The table lists the lattice parameter a and density of 8 crystals of space group I-42m that contain sulfur, calculated with MACE-MPA-0+D3(BJ) in MACE. The mean atomic mass needed no calculation beyond the formula.

| crystal | a (Å) | density (g/cm³) | mean atomic mass (u) |
|---|---|---|---|
| Rb3NbS4 | 6.9928 | 2.5 | 60 |
| ZrHf2SnS8 | 6.1496 | 5.6 | 69 |
| Zn2SeS | 5.5333 | 4.8 | 60 |
| Cu2HgGeS4 | 5.5105 | 5.6 | 66 |
| Cu2ZnSnS4 | 5.4012 | 4.7 | 55 |
| ZnGa2S4 | 5.1934 | 3.8 | 48 |
| SiGe3S8 | 4.8824 | 3.2 | 42 |
| Si3GeS8 | 4.7982 | 2.7 | 34 |

Crystals with a higher mean atomic mass mostly had a larger lattice parameter a as well. A counterexample was Cu2HgGeS4 compared with Rb3NbS4. Its mean atomic mass of 66 u exceeded the 60 u of Rb3NbS4, but its lattice parameter a of 5.5105 Å was smaller than the 6.9928 Å of Rb3NbS4. The lattice parameter a ranged from 4.7982 Å for Si3GeS8 to 6.9928 Å for Rb3NbS4. Averaged over the 3 crystals that contain germanium, the lattice parameter a was 5.0637 Å, compared with 5.8541 Å for the others.